The maximum atomic spin moment and degree of spin polarisation near the Fermi level shown below were computed for 6 crystals of three elements using mBEEF in VASP 6.6.1. The geometries were taken from an earlier relaxation with PBEsol.

```
crystal,structure,max. spin moment of an atom (μB),degree of spin polarisation (%)
Ti3VS6,R-3,2.1,6
NdAl2Ni,Cmcm,3.0,34
CeAl2Ni,Cmcm,0.8,43
FeSnPb,Ima2,2.5,15
Ti3MnS6,R-3,3.7,37
InFePb,Ima2,2.7,30
```

In terms of maximum atomic spin moment, the table spans from CeAl2Ni, at 0.8 μB, up to Ti3MnS6, at 3.7 μB. There is no evident connection here between the degree of spin polarisation near the Fermi level and the maximum atomic spin moment.